We calculated net spin moment per atom, density of states near the Fermi level and degree of spin polarisation near the Fermi level for 6 crystals of space group I4/mmm that contain oxygen. The method was PBE and the program was FLEUR MaX-R8.1. The results are collected in the table below. These results rest on structures relaxed with PBEsol, which is another method than the one used here. The mean atomic mass follows from the formula alone. No calculation of the crystal is needed for it.

```
crystal  net moment per atom (μB)  DOS within 0.2 eV of the Fermi level (states/eV per atom)  degree of spin polarisation (%)  mean atomic mass (u)
MgFe2O3                      1.33                                                      0.345                             90.6                  30.7
Ce2BiO2                      0.22                                                      1.901                             89.9                 104.2
Nd2CuO4                      0.81                                                      1.574                             95.2                  59.4
Gd2YO2                       2.88                                                      1.024                             23.9                  87.1
Pr2CuO4                      0.50                                                      2.762                             97.5                  58.5
Gd2BiO2                      2.79                                                      0.140                             10.5                 111.1
```

For the net spin moment per atom, the two ends of the range are Gd2YO2 and Ce2BiO2. Gd2YO2 sits at the top with 2.88 μB, and Ce2BiO2 sits at the bottom with 0.22 μB. For most crystals here, the net spin moment per atom and the density of states near the Fermi level change in opposite directions. A larger net spin moment per atom usually comes with a lower density of states near the Fermi level. Gd2YO2 and MgFe2O3 go against this tendency. Gd2YO2 has the larger net spin moment per atom of the two (2.88 μB and 1.33 μB), but its density of states near the Fermi level of 1.024 states/eV per atom is higher than that of MgFe2O3, which is 0.345 states/eV per atom.